Below are the effective electron mass and minimum direct gap of 9 crystals that contain carbon. These were computed, not measured. We used HISS as run in the unnamed code. The crystal structures had been relaxed with HSE06+D3 before these calculations.

```
crystal,structure,electron mass (mₑ),minimum direct gap (eV)
FeC5O5,C2/c,3.4,5.5
CO2,Cmce,0.7,9.8
H4SeCN2,Pmc2_1,1.6,4.5
Se2C,P4_2/mnm,1.2,3.5
CO2,rutile,0.7,9.8
TeH27C17,P-1,3.9,3.2
H4CSN2,P2_1/c,1.1,6.1
CS2,rutile,1.5,4.4
H27C17S,P-1,3.8,3.8
```

Effective electron mass and minimum direct gap tended to move in opposite directions. A larger effective electron mass usually came with a smaller minimum direct gap. An exception appeared with FeC5O5. Its effective electron mass of 3.4 mₑ exceeded the 1.2 mₑ of Se2C. Its minimum direct gap of 5.5 eV was nonetheless larger than that of Se2C, which was 3.5 eV.